### Young's modulus, density and isotopically pure lattice thermal conductivity at 300 K across crystals of space group Imm2

Here are 8 crystals of space group Imm2. We calculated their Young's modulus, density and isotopically pure lattice thermal conductivity at 300 K with PET-OMAD-S, using UPET.

| crystal | Young's modulus (GPa) | density (g/cm³) | lattice thermal conductivity at 300 K, single isotopes (W/(m K)) |
|---|---|---|---|
| Si9Pb | 104 | 3.55 | 20.6 |
| Ga5SbAs4 | 90 | 5.38 | 17.9 |
| AlIn2As3 | 70 | 5.07 | 13.0 |
| ZnCd2S3 | 59 | 4.70 | 12.4 |
| AlIn2Sb3 | 58 | 5.28 | 10.5 |
| ZnCdHgS3 | 56 | 5.73 | 2.3 |
| Cd2HgSeS2 | 41 | 6.05 | 1.9 |
| ZnCdHgSe3 | 49 | 6.48 | 1.3 |

For the Young's modulus, the two ends are Si9Pb at 104 GPa and Cd2HgSeS2 at 41 GPa. Put the Young's modulus next to the isotopically pure lattice thermal conductivity at 300 K. Mostly, when one goes up, so does the other. The trend isn't perfect. Compare ZnCdHgSe3 with Cd2HgSeS2. Young's modulus: 49 GPa and 41 GPa. Isotopically pure lattice thermal conductivity at 300 K: 1.3 W/(m K) and 1.9 W/(m K). So ZnCdHgSe3 has the higher Young's modulus, but its isotopically pure lattice thermal conductivity at 300 K is lower.